## Calculated density of states near the Fermi level and Fermi velocity for crystals of the CsCl type

The table below lists density of states near the Fermi level and Fermi velocity for 9 crystals of the CsCl type, calculated with LDA in FLEUR MaX-R8.1. All structures had been relaxed with PBE before these calculations. The mean atomic mass needs no calculation. It is fixed by the formula.

```json
[
  {"crystal": "LuAg", "DOS within 0.2 eV of the Fermi level (states/eV per atom)": 0.55, "mean atomic mass (u)": 141.42, "mean Fermi velocity (×10⁵ m/s)": 6.1},
  {"crystal": "YAg", "DOS within 0.2 eV of the Fermi level (states/eV per atom)": 0.66, "mean atomic mass (u)": 98.39, "mean Fermi velocity (×10⁵ m/s)": 5.4},
  {"crystal": "ZrRh", "DOS within 0.2 eV of the Fermi level (states/eV per atom)": 0.96, "mean atomic mass (u)": 97.07, "mean Fermi velocity (×10⁵ m/s)": 5.4},
  {"crystal": "AlCu", "DOS within 0.2 eV of the Fermi level (states/eV per atom)": 0.34, "mean atomic mass (u)": 45.26, "mean Fermi velocity (×10⁵ m/s)": 8.7},
  {"crystal": "LiAg", "DOS within 0.2 eV of the Fermi level (states/eV per atom)": 0.29, "mean atomic mass (u)": 57.41, "mean Fermi velocity (×10⁵ m/s)": 8.8},
  {"crystal": "ZnAg", "DOS within 0.2 eV of the Fermi level (states/eV per atom)": 0.25, "mean atomic mass (u)": 86.62, "mean Fermi velocity (×10⁵ m/s)": 14.0},
  {"crystal": "VRu", "DOS within 0.2 eV of the Fermi level (states/eV per atom)": 1.63, "mean atomic mass (u)": 76.01, "mean Fermi velocity (×10⁵ m/s)": 2.9},
  {"crystal": "MnZn", "DOS within 0.2 eV of the Fermi level (states/eV per atom)": 0.59, "mean atomic mass (u)": 60.16, "mean Fermi velocity (×10⁵ m/s)": 2.5},
  {"crystal": "ScRu", "DOS within 0.2 eV of the Fermi level (states/eV per atom)": 0.98, "mean atomic mass (u)": 73.01, "mean Fermi velocity (×10⁵ m/s)": 4.9}
]
```

Density of states near the Fermi level and Fermi velocity tend to move in opposite directions: where density of states near the Fermi level is higher, Fermi velocity is usually lower. ZrRh and MnZn do not fit this pattern. Density of states near the Fermi level is higher for ZrRh (0.96 states/eV per atom against 0.59 states/eV per atom), while its Fermi velocity is higher (5.4 ×10⁵ m/s against 2.5 ×10⁵ m/s). Of the crystals, 4 contain silver. Their density of states near the Fermi level averages 0.44 states/eV per atom, against 0.90 states/eV per atom for the remainder. The highest density of states near the Fermi level in the table belongs to VRu at 1.63 states/eV per atom, the lowest to ZnAg at 0.25 states/eV per atom.